### Maximum shift of a host atom and defect formation energy in a set of point defects in crystals that contain barium

Using VASP 6.6.1 with r2SCAN, the maximum shift of a host atom and defect formation energy of 6 point defects in crystals that contain barium were calculated, and they are listed in the following table.

```
crystal    crystal structure                              defect  max. shift of a host atom (Å)  defect formation energy (eV)
Ba2ZrTiO6              Fm-3m        Ti vacancy, cell of 39 atoms                            0.1                         16.48
BaHfS3                I4/mcm        Hf vacancy, cell of 29 atoms                            0.5                          9.59
BaS                rock salt         S vacancy, cell of 31 atoms                            0.1                          5.04
Ba2ZnN2               I4/mmm   Ba interstitial, cell of 26 atoms                            0.6                          2.89
BaSi2                 P4_332        Si vacancy, cell of 23 atoms                            0.5                          1.04
Ba2TlPCl2              P-6m2  Cl-on-P antisite, cell of 24 atoms                            0.7                         -3.16
```

As a tendency, the maximum shift of a host atom decreases as the defect formation energy increases, so crystals with a higher defect formation energy mostly show a smaller maximum shift of a host atom. Compared with the S vacancy in BaS, the Hf vacancy in BaHfS3 has a higher defect formation energy (9.59 eV against 5.04 eV) but a larger maximum shift of a host atom (0.5 Å against 0.1 Å), which runs against the trend.

Each defect is neutral, and its energy is calculated for atoms exchanged with the pure elements.